The table lists 6 films with (100) faces with their maximum atomic spin moment and work function, calculated with vdW-DF-cx in SIESTA. Each crystal structure had been relaxed with PBEsol beforehand.

| crystal | crystal structure | film | max. spin moment of an atom (μB) | work function (eV) |
|---|---|---|---|---|
| NaNiO2(100) | C2/m | 7.5 Å | 0.642 | 5.607 |
| VPt3(100) | I4/mmm | 3.8 Å | 0.730 | 5.330 |
| TiVO4(100) | P-42_1m | 4.6 Å | 0.837 | 5.022 |
| CoCu(100) | C2/m | 16.2 Å | 1.612 | 4.842 |
| Fe2TeSe(100) | Pmmn | 5.8 Å | 1.680 | 4.458 |
| FeNi(100) | P4/nmm | 4.9 Å | 2.886 | 4.136 |

Among these crystals, NaNiO2(100) has the smallest maximum atomic spin moment, 0.642 μB, while that of FeNi(100) is largest, 2.886 μB. Sorted by maximum atomic spin moment, the crystals stand in exactly the reverse order of the one by work function.